# Work function, mean nearest-neighbour distance and surface energy for a set of films with (10-10) faces

The following table gathers 8 films with (10-10) faces, together with their work function, mean nearest-neighbour distance and surface energy as calculated at the LDA level in SIESTA.

```
crystal	crystal structure	film	work function (eV)	mean nearest-neighbour distance (Å)	surface energy (J/m²)
RhRu2(10-10)	CdI2 type	11.7 Å	4.7	2.5723	3.57
SiC(10-10)	NiAs type	5.0 Å	6.0	1.9652	3.27
VMoN2(10-10)	P-3m1	7.3 Å	4.6	2.0077	2.80
HfN(10-10)	NiAs type	10.8 Å	3.3	2.1946	2.79
WN(10-10)	wurtzite	7.6 Å	4.4	1.9649	1.92
CuSn(10-10)	NiAs type	10.7 Å	4.5	2.5458	1.24
Al(10-10)	P6_3/mmc	7.4 Å	4.0	2.7985	1.07
Pb(10-10)	hcp	12.0 Å	3.8	3.3404	0.47
```

On the whole, the work function rises along with the surface energy: where the surface energy is higher, the work function is usually larger too. You can see an exception in HfN(10-10) and CuSn(10-10): HfN(10-10) has the higher surface energy of the two, 2.79 J/m² compared with 1.24 J/m², and still its work function (3.3 eV) is smaller than that of CuSn(10-10) (4.5 eV).

With surface energies of 2.80 J/m² and 2.79 J/m², VMoN2(10-10) and HfN(10-10) are practically alike in this respect, but their work functions of 4.6 eV and 3.3 eV are clearly apart. As for the surface energy, the two ends of the range are marked by RhRu2(10-10) with 3.57 J/m² and by Pb(10-10) with 0.47 J/m².